Calculated density, lattice parameter a and maximum zone-centre phonon frequency without LO shift of crystals with the cubic perovskite structure

The 7 crystals with the cubic perovskite structure in the table below were treated with vdW-DF-C09 in SIESTA, and their calculated density, lattice parameter a and maximum zone-centre phonon frequency without LO shift are listed.

| crystal | density (g/cm³) | a (Å) | max. phonon at Γ, no LO shift (cm⁻¹) |
|---|---|---|---|
| CsCdCl3 | 4.11 | 5.219 | 243.90 |
| RbCdCl3 | 3.62 | 5.187 | 260.45 |
| KCdCl3 | 3.10 | 5.170 | 270.55 |
| TlCdCl3 | 5.13 | 5.155 | 278.95 |
| SrTiO3 | 5.13 | 3.901 | 544.51 |
| YGaO3 | 6.20 | 3.811 | 735.91 |
| LuGaO3 | 8.93 | 3.790 | 758.36 |

The lattice parameter a broadly decreases as the density increases across the table. CsCdCl3 and KCdCl3 depart from this pattern: with 4.11 g/cm³ against 3.10 g/cm³, CsCdCl3 has the higher density, yet its lattice parameter a of 5.219 Å is larger than the 5.170 Å found for KCdCl3. In the series KCdCl3 3.10 g/cm³, RbCdCl3 3.62 g/cm³, CsCdCl3 4.11 g/cm³, in which a single element is replaced by the next one down its group, the density increases at each step.